This record gives calculated minimum direct gaps for 18 crystals of three elements. The calculations were run in SIESTA 5.4.2 with WC. All calculations used structures previously relaxed at the PBE level. The mean atomic mass listed was obtained from the formula of each crystal.

| crystal | structure | mean atomic mass (u) | minimum direct gap (eV) |
|---|---|---|---|
| LiBeP | P4/nmm | 15.6 | 1.56 |
| LiCoO2 | P6_3mc | 24.5 | 0.87 |
| MgCo2O4 | Pmmn | 29.5 | 0.44 |
| Ca4ZnO5 | I4/mmm | 30.6 | 2.63 |
| SrMn2O4 | Fddd | 37.4 | 1.89 |
| ZrGeO4 | P2_1/m | 38.0 | 3.69 |
| ZrGeO4 | I4_1/a | 38.0 | 3.71 |
| SiSnC2 | P-4m2 | 42.7 | 2.01 |
| MgZn3S4 | P3m1 | 43.6 | 2.26 |
| HfTiO4 | P2_1/m | 48.4 | 3.35 |
| CsK3Cl4 | R-3m | 49.0 | 5.02 |
| Zr3Hf2O10 | R-3m | 52.7 | 3.54 |
| ZrHfO4 | P2_1 | 55.6 | 3.63 |
| AlIn5N6 | P31m | 57.1 | 0.23 |
| HfSiC2 | R3m | 57.6 | 1.19 |
| Ba2Sb2O5 | P2_1/c | 66.5 | 1.74 |
| Hf3TiS8 | P-4m2 | 70.0 | 0.30 |
| PdSeS | Pca2_1 | 72.5 | 1.04 |

The largest minimum direct gap in the table belonged to CsK3Cl4, at 5.02 eV, and the smallest to AlIn5N6, at 0.23 eV. The data showed no consistent trend between the mean atomic mass and the minimum direct gap. Of the entries, 4 contain zirconium. Their mean minimum direct gap was 3.64 eV, against 1.75 eV for the others.